Collected here are the ionisation energy, band gap and electron affinity of 11 films with (11-20) faces, as obtained from r2SCAN calculations in the unnamed plane-wave code. Structural relaxation had already been done with PBEsol, and the calculations use those structures.

```
crystal           crystal structure             film  ionisation energy (eV)  band gap (eV)  electron affinity (eV)
NaCoO2(11-20)                  R-3m            5.8 Å                     3.6            0.5                     3.0
YScInN3(11-20)                 P3m1            6.6 Å                     3.9            1.2                     2.7
SrZn2Sb2(11-20)               P-3m1            6.7 Å                     3.9            0.7                     3.2
LaLuY2O6(11-20)                P3m1            5.5 Å                     4.2            3.0                     1.1
AlBiO3(11-20)                   R3c            5.4 Å                     4.7            2.8                     1.9
SiGe2Sn(11-20)                 P3m1  8.2 Å, H-capped                     4.8            1.5                     3.4
In2SbAs(11-20)                  R3m            4.5 Å                     5.1            1.6                     3.6
AlAuTe2(11-20)                 P3m1            6.6 Å                     5.3            0.6                     4.7
Al2InAsP2(11-20)               P3m1            8.0 Å                     5.7            1.6                     4.1
MgZnO2(11-20)                  P3m1            8.2 Å                     5.8            2.5                     3.3
ZnGeO3(11-20)                   R-3           10.0 Å                     7.6            2.4                     5.2
```

At one end of the range lies ZnGeO3(11-20), with an electron affinity of 5.2 eV. At the other lies LaLuY2O6(11-20), with 1.1 eV. In most cases, a crystal with a higher ionisation energy also has a larger electron affinity. LaLuY2O6(11-20) and NaCoO2(11-20) run against this tendency: the ionisation energy of LaLuY2O6(11-20) is higher (4.2 eV against 3.6 eV), yet its electron affinity is smaller (1.1 eV against 3.0 eV).